Minimum optical phonon frequency, electron mean free path at 300 K, elastic constant C11 and volume per atom for a set of crystals of space group F-43m that contain tungsten

Below are minimum optical phonon frequency, electron mean free path at 300 K, elastic constant C11 and volume per atom of 10 crystals of space group F-43m that contain tungsten, calculated with PBEsol using the unnamed code.

```
crystal  min. optical phonon at Γ (cm⁻¹)  electron mean free path at 300 K (nm)  C11 (GPa)  volume per atom (Å³)
TaRuWMo                           121.87                                   2.95     456.90                 15.42
AlCuWMo                           165.49                                   5.64     224.33                 14.40
TaW2Mo                            172.09                                  20.39     490.89                 15.98
TaNbRuW                           148.62                                  13.63     464.11                 15.84
TiAlIrW                           122.92                                   2.74     297.72                 14.54
TaWMo2                            187.83                                  17.79     474.28                 15.90
TaNbW2                            162.38                                  11.94     398.59                 16.46
TiNiWMo                           145.67                                   1.53     299.01                 14.26
NbWMo2                            188.61                                  14.74     470.55                 15.88
TiAlCuW                           160.17                                   3.21     193.04                 14.42
```

At the top of the range in elastic constant C11 stands TaW2Mo with 490.89 GPa. At the bottom stands TiAlCuW with 193.04 GPa. On the whole, electron mean free path at 300 K follows elastic constant C11: where the elastic constant C11 is higher, the electron mean free path at 300 K tends to be longer. Compare TiNiWMo with TiAlCuW. TiNiWMo has the higher elastic constant C11, 299.01 GPa against 193.04 GPa, and still its electron mean free path at 300 K of 1.53 nm is shorter than the 3.21 nm of TiAlCuW.